The band gap and electronic permittivity given here for 9 crystals with the zinc-blende structure were obtained by calculation, using PBE as implemented in the unnamed code.

| crystal | band gap (eV) | electronic relative permittivity |
|---|---|---|
| BAs | 1.207 | 9.9 |
| BN | 4.463 | 4.6 |
| MgSe | 2.550 | 4.7 |
| GaP | 1.578 | 10.6 |
| AlN | 3.312 | 4.7 |
| AlP | 1.632 | 8.1 |
| BP | 1.250 | 9.2 |
| ZnS | 2.015 | 5.9 |
| AgI | 1.343 | 5.1 |

- As a general tendency, the electronic permittivity is lower where the band gap is larger.
- GaP and BP go against this tendency. The band gap of GaP (1.578 eV) is larger than that of BP (1.250 eV), yet its electronic permittivity (10.6) is higher than the electronic permittivity of BP (9.2).
- If the table is split into the 3 crystals that contain phosphorus and the rest, the mean band gap is 1.487 eV for the first group and 2.482 eV for the second.